## Calculated Poisson's ratio, volume per atom and transverse speed of sound for crystals that contain iron

For 10 crystals that contain iron, the table gives the Poisson's ratio, volume per atom and transverse speed of sound calculated with PET-OMat-S in UPET.

| crystal | structure | Poisson's ratio | volume per atom (Å³) | transverse speed of sound (km/s) |
|---|---|---|---|---|
| Fe2Pd | Fmmm | 0.436 | 13.22 | 1.5 |
| Fe3CoB4 | Pc | 0.277 | 7.94 | 4.3 |
| FeNiTe2 | P-3m1 | 0.333 | 17.78 | 2.3 |
| La2ScFeO6 | Pm | 0.308 | 15.82 | 2.8 |
| GaFe3C | Pm-3m | 0.256 | 10.45 | 3.8 |
| V3MnFe4Co4Si4 | P-43m | 0.307 | 11.18 | 3.7 |
| Fe2Ni3Pt3 | Pmm2 | 0.254 | 13.10 | 2.5 |
| NbFeN2 | P-4m2 | 0.376 | 11.73 | 2.0 |
| FeCo2Ni | I-4m2 | 0.306 | 11.04 | 3.0 |
| AlFe2Re | Heusler | 0.373 | 12.36 | 2.4 |

Poisson's ratio ranges from 0.254 for Fe2Ni3Pt3 to 0.436 for Fe2Pd. Where the transverse speed of sound is higher, the Poisson's ratio tends to be lower. Compared with Fe2Ni3Pt3, V3MnFe4Co4Si4 has the higher transverse speed of sound (3.7 km/s against 2.5 km/s), yet its Poisson's ratio, at 0.307 against 0.254, is higher.